The table lists the maximum gap near the Fermi level and maximum atomic spin moment of 7 point defects in crystals that contain zinc. All values were calculated with revPBE in GPAW. Before these calculations, all structures had been relaxed with PBEsol.

```
crystal      crystal structure                                               defect  max. gap near the Fermi level (eV)  max. spin moment of an atom (μB)
Zn3Hg2Se3S2                R3m  Hg vacancy (next to 1 S and 3 Se), cell of 29 atoms                               0.429                             0.000
ZnHgSeSO8                   Pm                            N-doped, cell of 24 atoms                               0.607                             0.311
Zn3SO6                      R3                           Cu-doped, cell of 40 atoms                               0.994                             0.541
Zn2SeS                   P-4m2                                               25% Mn                               1.216                             4.143
MgZn4O5                     Cm           Zn vacancy (site 3 of 4), cell of 29 atoms                               1.481                             0.164
MgZn2O3                   P31m           Zn vacancy (site 2 of 2), cell of 35 atoms                               1.849                             0.177
ZnN2O6                    Pa-3                           Ga-doped, cell of 36 atoms                               3.271                             0.045
```

The largest maximum gap near the Fermi level belongs to Ga-doped ZnN2O6 (3.271 eV). The smallest maximum gap near the Fermi level belongs to the Hg vacancy in Zn3Hg2Se3S2 (0.429 eV). Knowing the maximum gap near the Fermi level of a crystal here does not help predict its maximum atomic spin moment. The 4 crystals that contain sulfur have a mean maximum gap near the Fermi level of 0.811 eV. The others have a mean of 2.200 eV.